For this table we calculated the mean nearest-neighbour distance and surface energy of 9 films with (010) faces, using PET-OMat-S as implemented in UPET.

| crystal | crystal structure | film | mean nearest-neighbour distance (Å) | surface energy (J/m²) |
|---|---|---|---|---|
| FeCoB(010) | Ima2 | 7.5 Å | 2.029 | 3.2 |
| Zr2NbN3(010) | Immm | 4.5 Å | 2.209 | 1.1 |
| Ga2S3(010) | Cc | 6.6 Å | 2.264 | 0.3 |
| NiPtSi2(010) | Pmc2_1 | 5.9 Å | 2.314 | 1.8 |
| Cu2SiSe3(010) | Cc | 17.4 Å | 2.331 | 0.3 |
| NiCu2Pt(010) | Cm | 5.3 Å | 2.483 | 1.9 |
| Ni2Pd(010) | Immm | 5.3 Å | 2.502 | 2.0 |
| TiAl6Mo(010) | C2/m | 7.6 Å | 2.654 | 1.7 |
| TaNbBi2(010) | Imm2 | 3.9 Å | 2.782 | 0.7 |

If you sort by mean nearest-neighbour distance, TaNbBi2(010) comes out on top with 2.782 Å, while FeCoB(010) sits at the bottom with 2.029 Å. For these crystals, surface energy and mean nearest-neighbour distance vary largely independently of each other.